Crystals that contain mercury, computed maximum atomic spin moment and formation energy

The table holds calculated maximum atomic spin moment and formation energy of 15 crystals that contain mercury. Method: PBE. Program: VASP.

| crystal | structure | max. spin moment of an atom (μB) | formation energy (eV/atom) |
|---|---|---|---|
| GdAlHg | P6_3/mmc | 6.9 | -0.46 |
| NaGdInHg | P4/nmm | 6.8 | -0.33 |
| Mn2Hg2N | Cmmm | 4.0 | 0.58 |
| MnHgPb | P-43m | 4.0 | 0.38 |
| Ba2MnHgS4 | P4/mmm | 3.8 | -1.18 |
| Ca5Cr2Hg | Ibam | 3.5 | 0.14 |
| Mn16Al12Hg | I-43m | 3.1 | 0.06 |
| Mg16Fe12Hg | Cm | 2.3 | 0.18 |
| Fe6HgSi4 | R-3m | 1.8 | -0.07 |
| Ta3Mn8Hg | Cm | 1.3 | -0.06 |
| CuHg2Ru | P4/mmm | 1.1 | 0.46 |
| Co7Hg5C3 | Pmma | 0.9 | 0.44 |
| Zr3V2HgPb3 | P6_3/mcm | 0.8 | 0.07 |
| CuHgC2O6 | R-3 | 0.6 | -0.97 |
| LuNi9Hg2 | P4/mbm | 0.4 | -0.09 |

The formation energy is highest for Mn2Hg2N (0.58 eV/atom) and lowest for Ba2MnHgS4 (-1.18 eV/atom). In this table, the formation energy does not follow the maximum atomic spin moment in any clear way.